The table below gives the defect formation energy and gap between filled and empty levels of 20 oxygen interstitials, calculated with PBEsol in VASP.

```
crystal     crystal structure                                                                    defect  defect formation energy (eV)  gap between filled and empty levels (eV)
ZrHf3O8                 I-42m                                          O interstitial, cell of 25 atoms                           1.9                                      4.12
ZrHfSi2O8               I-4m2                                          O interstitial, cell of 37 atoms                           2.2                                      3.76
NaNbO3                    R-3                                          O interstitial, cell of 41 atoms                           0.7                                      3.60
AlGaO3                     R3                                          O interstitial, cell of 41 atoms                           2.1                                      3.46
ZnF2                 P4_2/mnm                                          O interstitial, cell of 25 atoms                           2.8                                      3.12
LaBr3                  P6_3/m                                          O interstitial, cell of 25 atoms                           0.0                                      2.60
Na2Be3S4                P-6m2                                          O interstitial, cell of 28 atoms                          -2.4                                      2.52
La2SO2                  P-3m1                                          O interstitial, cell of 31 atoms                          -0.7                                      2.51
Mg3SeS2                 I-4m2                                          O interstitial, cell of 31 atoms                          -0.8                                      2.37
AlInO3                    R32                                          O interstitial, cell of 41 atoms                           1.7                                      2.31
AlGa2N3                  Imm2                                          O interstitial, cell of 31 atoms                           1.2                                      2.29
BaNa4S2Br2             P4/mmm                                          O interstitial, cell of 37 atoms                          -1.1                                      2.08
HfSiO4                   Cmmm                                          O interstitial, cell of 25 atoms                           2.5                                      2.02
Al2GaAsP2                Imm2                                          O interstitial, cell of 31 atoms                          -2.1                                      1.44
NaCrO2                   C2/m                                          O interstitial, cell of 33 atoms                           2.0                                      1.43
CdZnS2                   P3m1                                          O interstitial, cell of 37 atoms                          -0.3                                      1.38
GaInO3                    R-3                                          O interstitial, cell of 41 atoms                           2.1                                      1.29
Ga2InN3                 P-3m1                                          O interstitial, cell of 25 atoms                           1.0                                      0.66
HgCdSe2                    Cm                                          O interstitial, cell of 25 atoms                           0.1                                      0.03
CdO                  wurtzite  O interstitial, −1% biaxial strain in the (0001) plane, cell of 37 atoms                           3.4                                      0.00
```

In this table the defect formation energy and the gap between filled and empty levels show no clear relation. The values of gap between filled and empty levels span the interval between the O interstitial in CdO, with 0.00 eV, and the O interstitial in ZrHf3O8, with 4.12 eV. Only neutral defects are included, and their energies are stated relative to the pure elements as the source and sink of atoms.